Values of volume per atom, elastic constant C44 and elastic constant C11 are given for 14 crystals of three elements. All were obtained from SevenNet-0 calculations performed with SevenNet.

```
crystal          structure  volume per atom (Å³)  C44 (GPa)  C11 (GPa)
TiCrN2              P4/mmm                  9.33       62.4      417.5
VWN2                 P-3m1                  9.51      119.0      570.8
ZnGeO3                 R-3                 10.35       13.2      313.1
Nb4CN3               P-3m1                 11.37       98.3      380.9
Co4GeAs              P-6m2                 11.66        9.5      135.1
HgReO3    cubic perovskite                 12.42       36.9      182.1
TaCu2Rh             P4/mmm                 14.03       45.3      198.7
NiAgRu2               P4mm                 14.12       71.1      259.0
AlBi3O6                 R3                 14.45       23.0      149.0
Al6CoNi2             P-3m1                 14.91       45.0      186.5
Pd3PtSi8             Pm-3m                 16.53       15.0      159.0
AlInCu        half-Heusler                 18.91       14.2       96.3
In2TeN                R-3m                 21.38       11.8       58.0
Sn3TeSe2             P-3m1                 29.36       35.3       64.7
```

The volume per atom is largest for Sn3TeSe2, at 29.36 Å³, and smallest for TiCrN2, at 9.33 Å³. Where the elastic constant C11 is higher, the volume per atom is mostly smaller. Contrary to this tendency, the volume per atom of Al6CoNi2 (14.91 Å³) is larger than that of Co4GeAs (11.66 Å³), even though the elastic constant C11 of Al6CoNi2 (186.5 GPa) is higher than that of Co4GeAs (135.1 GPa).